The rows hold 18 crystals of the WC type. Their densities of states near the Fermi level are calculated values, obtained with PBE in GPAW. Before these calculations, each structure was relaxed with PBEsol. Mean atomic masses follow from the formulas. They are not results of the calculations.

```json
[
  {"crystal": "CdAu", "mean atomic mass (u)": 154.69, "DOS within 0.2 eV of the Fermi level (states/eV per atom)": 0.315},
  {"crystal": "IrRu", "mean atomic mass (u)": 146.64, "DOS within 0.2 eV of the Fermi level (states/eV per atom)": 0.872},
  {"crystal": "TaAs", "mean atomic mass (u)": 127.94, "DOS within 0.2 eV of the Fermi level (states/eV per atom)": 0.144},
  {"crystal": "CuIr", "mean atomic mass (u)": 127.88, "DOS within 0.2 eV of the Fermi level (states/eV per atom)": 1.191},
  {"crystal": "NbAg", "mean atomic mass (u)": 100.39, "DOS within 0.2 eV of the Fermi level (states/eV per atom)": 0.806},
  {"crystal": "WN", "mean atomic mass (u)": 98.92, "DOS within 0.2 eV of the Fermi level (states/eV per atom)": 0.478},
  {"crystal": "TaN", "mean atomic mass (u)": 97.48, "DOS within 0.2 eV of the Fermi level (states/eV per atom)": 0.033},
  {"crystal": "NbRu", "mean atomic mass (u)": 96.99, "DOS within 0.2 eV of the Fermi level (states/eV per atom)": 1.185},
  {"crystal": "CoRh", "mean atomic mass (u)": 80.92, "DOS within 0.2 eV of the Fermi level (states/eV per atom)": 1.200},
  {"crystal": "MoP", "mean atomic mass (u)": 63.46, "DOS within 0.2 eV of the Fermi level (states/eV per atom)": 0.391},
  {"crystal": "NbP", "mean atomic mass (u)": 61.94, "DOS within 0.2 eV of the Fermi level (states/eV per atom)": 0.252},
  {"crystal": "CoCu", "mean atomic mass (u)": 61.24, "DOS within 0.2 eV of the Fermi level (states/eV per atom)": 0.978},
  {"crystal": "FeCu", "mean atomic mass (u)": 59.70, "DOS within 0.2 eV of the Fermi level (states/eV per atom)": 0.785},
  {"crystal": "FeCo", "mean atomic mass (u)": 57.39, "DOS within 0.2 eV of the Fermi level (states/eV per atom)": 1.707},
  {"crystal": "FeNi", "mean atomic mass (u)": 57.27, "DOS within 0.2 eV of the Fermi level (states/eV per atom)": 0.912},
  {"crystal": "LiPd", "mean atomic mass (u)": 56.68, "DOS within 0.2 eV of the Fermi level (states/eV per atom)": 0.301},
  {"crystal": "MoC", "mean atomic mass (u)": 53.98, "DOS within 0.2 eV of the Fermi level (states/eV per atom)": 0.212},
  {"crystal": "NbN", "mean atomic mass (u)": 53.46, "DOS within 0.2 eV of the Fermi level (states/eV per atom)": 0.115}
]
```

- No crystal in the table exceeds FeCo in density of states near the Fermi level, at 1.707 states/eV per atom. None falls below TaN, at 0.033 states/eV per atom.
- Across these rows, mean atomic mass and density of states near the Fermi level vary without a clear pattern.
- Split the table. The 3 crystals that contain cobalt average 1.295 states/eV per atom in density of states near the Fermi level, the remaining ones 0.533 states/eV per atom.
- The mean atomic mass of FeCo is 57.39 u, that of LiPd is 56.68 u, nearly the same. The density of states near the Fermi level is 1.707 states/eV per atom for FeCo but 0.301 states/eV per atom for LiPd.